**On the defect formation energy, maximum shift of a host atom and outward shift of the neighbours of nitrogen vacancies**

In the table that follows, 15 nitrogen vacancies are listed together with their defect formation energy, maximum shift of a host atom and outward shift of the neighbours. These values were not measured but calculated, with PET-OMat-S in UPET 0.3.1.

```
crystal,crystal structure,defect,defect formation energy (eV),max. shift of a host atom (Å),mean outward shift of neighbours (Å)
Y2Al2GaInN6,P1,"N vacancy (site 1 of 6), cell of 35 atoms",2.6,0.37,0.18
TiN,I4/mmm,"N vacancy, +3.6% biaxial strain in the (001) plane, cell of 31 atoms",-0.8,0.13,0.10
ZrTiN2,R-3m,"N vacancy, cell of 27 atoms",2.9,0.13,0.09
ZrHf4CN4,R3m,"N vacancy (site 1 of 4), cell of 29 atoms",3.4,0.08,0.06
Zr2Hf2CN3,R-3m,"N vacancy (next to 6 Zr), cell of 31 atoms",3.4,0.06,0.06
ScAl2GaN4,Pm,"N vacancy (next to 3 Al and 1 Ga), cell of 31 atoms",3.9,0.20,0.04
ZrHf3CN3,R3m,"N vacancy (site 1 of 3), cell of 31 atoms",3.7,0.04,0.04
ZrHfTiN3,P3m1,"N vacancy (next to 3 Hf and 3 Zr), cell of 23 atoms",3.5,0.03,0.03
GaAl3N4,Pm-3m,"N vacancy (next to 6 Al), cell of 31 atoms",4.5,0.01,0.01
WMoN2,P3m1,"N vacancy (site 2 of 4), cell of 31 atoms",1.1,0.06,-0.03
Al4GaInN6,Cm,"N vacancy (site 5 of 6), cell of 35 atoms",2.0,0.24,-0.05
AlIn5N6,P3m1,"N vacancy (site 5 of 6), cell of 35 atoms",1.0,0.11,-0.07
YAl4GaN6,Cm,"N vacancy (site 1 of 6), cell of 35 atoms",2.4,0.14,-0.09
AlGaAsN,P3m1,"N vacancy (1-fold site), cell of 31 atoms",2.5,0.15,-0.15
B2PN,P3m1,"N vacancy, cell of 35 atoms",2.6,1.77,-0.40
```

The defect formation energy and the outward shift of the neighbours did not show any clear connection here. The outward shift of the neighbours ranged from -0.40 Å for the N vacancy in B2PN to 0.18 Å for the N vacancy in Y2Al2GaInN6.